## Table of elastic constant C12 and lattice parameter a for crystals of space group F-43m that contain selenium

Below are the elastic constant C12 and lattice parameter a of 15 crystals of space group F-43m that contain selenium. The calculations used PET-OMat-S as implemented in UPET.

\begin{tabular}{lrr}
\hline
crystal & C12 (GPa) & a (Å) \\
\hline
CaMgSc4Se8 & 50 & 11.4212 \\
MgSc4CdSe8 & 49 & 11.3005 \\
MgSc4MnSe8 & 48 & 11.1953 \\
Sc4MnZnSe8 & 49 & 11.1172 \\
Al4GaHgSe8 & 49 & 10.9656 \\
MnAl4HgSe8 & 54 & 10.8909 \\
VAl4HgSe8 & 56 & 10.8763 \\
Ti4AlCuSe8 & 55 & 10.6591 \\
Mn4AlCuSe8 & 58 & 10.6169 \\
InMo4Se8 & 50 & 10.4198 \\
LiInCo4Se8 & 60 & 10.3791 \\
LiScCo4Se8 & 68 & 10.3477 \\
AlMo4Se8 & 51 & 10.2651 \\
AlNi4CuSe8 & 66 & 10.2225 \\
LiAlCo4Se8 & 60 & 10.2100 \\
\hline
\end{tabular}

- Of all entries, CaMgSc4Se8 has the largest lattice parameter a (11.4212 Å) and LiAlCo4Se8 the smallest lattice parameter a (10.2100 Å).
- There is a tendency for the lattice parameter a to be smaller when the elastic constant C12 is higher.
- The tendency does not hold for Mn4AlCuSe8 and AlMo4Se8. Although Mn4AlCuSe8 has a higher elastic constant C12 (58 GPa against 51 GPa), its lattice parameter a of 10.6169 Å is larger than the 10.2651 Å of AlMo4Se8.